Computed band gap and surface energy for a set of films with (11-20) faces

Using PBEsol as implemented in VASP, we computed the band gap and surface energy of 15 films with (11-20) faces, and the table shows them side by side.

```
crystal          crystal structure    film  band gap (eV)  surface energy (J/m²)
In5As2P3(11-20)                R3m   8.4 Å           1.09                    0.6
Bi4Te3(11-20)                 R-3m  11.2 Å           0.00                    0.5
Ti(11-20)                      hcp   8.7 Å           0.00                    2.1
LaTiAl4(11-20)              P6/mmm   4.5 Å           0.00                    1.3
CaAlSi(11-20)                P-6m2   8.4 Å           0.00                    1.1
Si2GeC(11-20)                  R3m   8.4 Å           0.00                    0.7
NiBi(11-20)              NiAs type   6.2 Å           0.00                    1.0
ZnHg4Se5(11-20)                R3m   4.3 Å           1.31                    0.2
La2CCl(11-20)                 R-3m   7.6 Å           0.00                    1.0
Mg3ZnS4(11-20)                R-3m   3.6 Å           3.15                    0.4
HgSe(11-20)               wurtzite   8.7 Å           0.75                    0.2
SiGe2Pb(11-20)                 R3m   4.2 Å           0.28                    0.6
HfTi2(11-20)                 P-6m2  11.6 Å           0.00                    2.1
LiScTe2(11-20)                 R3m   4.6 Å           1.68                    0.1
ZnGeO3(11-20)                  R3c  10.1 Å           1.13                    1.2
```

A mean surface energy of 1.8 J/m² for the 3 crystals that contain titanium stands against 0.6 J/m² for all the others. Where the band gap is larger, the surface energy is usually lower. ZnGeO3(11-20) and Bi4Te3(11-20) do not fit the pattern. The band gap of ZnGeO3(11-20), 1.13 eV, is larger than that of Bi4Te3(11-20), 0.00 eV, but its surface energy is higher: 1.2 J/m² versus 0.5 J/m².